Maximum shift of a host atom, outward shift of the neighbours and gap between filled and empty levels computed for sulfur vacancies in crystals that contain sulfur

Here are 11 sulfur vacancies in crystals that contain sulfur with their maximum shift of a host atom, outward shift of the neighbours and gap between filled and empty levels. The values were calculated with r2SCAN+D3(BJ), using VASP.

| crystal | crystal structure | defect | max. shift of a host atom (Å) | mean outward shift of neighbours (Å) | gap between filled and empty levels (eV) |
|---|---|---|---|---|---|
| WMoSe2S2 | P3m1 | S vacancy (site 4 of 4), cell of 35 atoms | 0.0 | 0.0 | 0.046 |
| WMo3S8 | Pmm2 | S vacancy (site 1 of 4), cell of 23 atoms | 0.0 | 0.0 | 0.455 |
| WSeS | P-6m2 | S vacancy (site 1 of 2), cell of 47 atoms | 0.1 | 0.0 | 0.437 |
| W4SeS7 | Cm | S vacancy (site 5 of 7), cell of 23 atoms | 0.1 | 0.0 | 0.632 |
| Mo4SeS7 | P3m1 | S vacancy (site 5 of 7), cell of 35 atoms | 0.1 | 0.0 | 0.291 |
| Mo4Te3SeS4 | P3m1 | S vacancy (site 2 of 4), cell of 35 atoms | 0.1 | 0.0 | 0.000 |
| Bi2Sb2Te3S3 | R3m | S vacancy (site 1 of 3), cell of 29 atoms | 0.2 | -0.1 | 0.134 |
| Hf2Sn2Se5S3 | Pm | S vacancy (site 3 of 3), cell of 23 atoms | 0.4 | 0.1 | 0.000 |
| Sn4SeS7 | P3m1 | S vacancy (site 2 of 7), cell of 35 atoms | 0.6 | 0.1 | 0.797 |
| HfSn2SeS5 | P3m1 | S vacancy (site 2 of 5), cell of 35 atoms | 0.7 | 0.0 | 0.887 |
| NbGaSe2S2 | Pm | S vacancy (2-fold site), cell of 23 atoms | 0.8 | 0.6 | 0.191 |

The 3 crystals that contain tin have a mean gap between filled and empty levels of 0.561 eV, the others one of 0.273 eV. I could not find any clear connection between the maximum shift of a host atom and the gap between filled and empty levels in these crystals.